**Table of mean nearest-neighbour distance, formation energy and density for crystals that contain tungsten**

Below are 10 crystals that contain tungsten. The mean nearest-neighbour distance, formation energy and density in the table come from PBEsol calculations run in CP2K 2026.2.

\begin{tabular}{lrrr}
\hline
crystal & mean nearest-neighbour distance (Å) & formation energy (eV/atom) & density (g/cm³) \\
\hline
CoIrRuW (Pmmm) & 2.63 & -0.145 & 16.8 \\
WSb2 (I4/mcm) & 2.88 & 0.401 & 11.1 \\
VW2Si3Ge3 (I4mm) & 2.60 & -0.215 & 9.4 \\
W2SiGeTe8 (Pmmm) & 2.70 & 0.330 & 7.2 \\
WO3 (P4/ncc) & 1.82 & -2.290 & 7.2 \\
WO3 (P4/nmm) & 1.82 & -2.262 & 7.0 \\
Ti2VWSi8 (C222) & 2.50 & -0.591 & 5.7 \\
Nb2WSnS8 (C2/m) & 2.44 & -0.828 & 4.9 \\
Li6WSnS8 (P-42m) & 2.37 & -0.831 & 2.3 \\
Li6WGeS8 (P-42m) & 2.31 & -0.874 & 2.2 \\
\hline
\end{tabular}

There is a tendency for the formation energy to be higher where the mean nearest-neighbour distance is larger. For the 3 crystals that contain silicon, the mean formation energy comes to -0.159 eV/atom, compared with -0.976 eV/atom for all other entries.